## Calculated lattice parameter b, density and mean nearest-neighbour distance of crystals of space group P2/m that contain tin

Listed here are 6 crystals of space group P2/m that contain tin together with their lattice parameter b, density and mean nearest-neighbour distance, each value having been calculated at the CHGNet 0.3.0 level in the chgnet package.

```
crystal,b (Å),density (g/cm³),mean nearest-neighbour distance (Å)
Sn8SeS7,4.16,5.12,2.92
Si3Sn,4.05,3.54,2.43
Ni3Ag3Au2Sn4,4.16,10.33,2.67
HfSn3O8,3.23,7.26,2.09
SiSn3O8,3.11,6.23,1.96
Si3SnO8,2.82,5.06,1.82
```

For the 3 crystals that contain oxygen, the lattice parameter b averages 3.05 Å. The other crystals have a mean value of 4.12 Å. A larger mean nearest-neighbour distance is usually accompanied by a larger lattice parameter b in this table.